Below are density of states near the Fermi level and formation energy of 8 crystals of space group Cmmm, calculated with r2SCAN using GPAW 26.7.0. Unlike the other columns, the mean atomic mass needs no calculation beyond the formula.

```
crystal   mean atomic mass (u)  DOS within 0.2 eV of the Fermi level (states/eV per atom)  formation energy (eV/atom)
Zr3HfN4                   63.5                                                       0.33                      -1.940
Na3SbTe4                  87.6                                                       0.30                      -0.578
HfWSi4                    79.1                                                       0.30                      -0.249
GaFe5                     58.2                                                       0.52                      -0.068
Ta2NbW3                  167.7                                                       0.74                      -0.053
TaW5                     183.4                                                       0.37                      -0.037
TiMo7                     89.9                                                       0.68                      -0.030
AuRh3                    126.4                                                       1.60                       0.195
```

As a rule, the entries with a higher density of states near the Fermi level are also those with a higher formation energy. Compare Zr3HfN4 with HfWSi4. Zr3HfN4 has the higher density of states near the Fermi level, 0.33 states/eV per atom against 0.30 states/eV per atom, and still its formation energy of -1.940 eV/atom is lower than the -0.249 eV/atom of HfWSi4.